Crystals of three elements: transverse speed of sound, effective electron mass and formation energy

Each row gives the transverse speed of sound, effective electron mass and formation energy of one of 9 crystals of three elements, as calculated with r2SCAN in VASP 6.6.1.

```
crystal   structure  transverse speed of sound (km/s)  electron mass (mₑ)  formation energy (eV/atom)
CdPb2Te3      P-3m1                             1.528               0.184                       -0.47
Cd2TeSe        P3m1                             1.588               0.091                       -0.64
LaTlTe2        R-3m                             1.629               0.777                       -1.36
AlGa2Sb3       P3m1                             2.572               0.045                       -0.24
Ca3PbF8       Pm-3m                             2.857               1.099                       -3.82
GaInP2          R3m                             3.105               0.109                       -0.40
GaIn2N3        P3m1                             3.127               0.054                       -0.23
HfSnO4         Cmmm                             3.598               0.361                       -2.89
GaBP2         P-4m2                             4.912               0.257                       -0.27
```

Of all entries, GaBP2 has the highest transverse speed of sound, at 4.912 km/s, and CdPb2Te3 the lowest, at 1.528 km/s. Knowing the formation energy of a crystal in this table says little about its transverse speed of sound.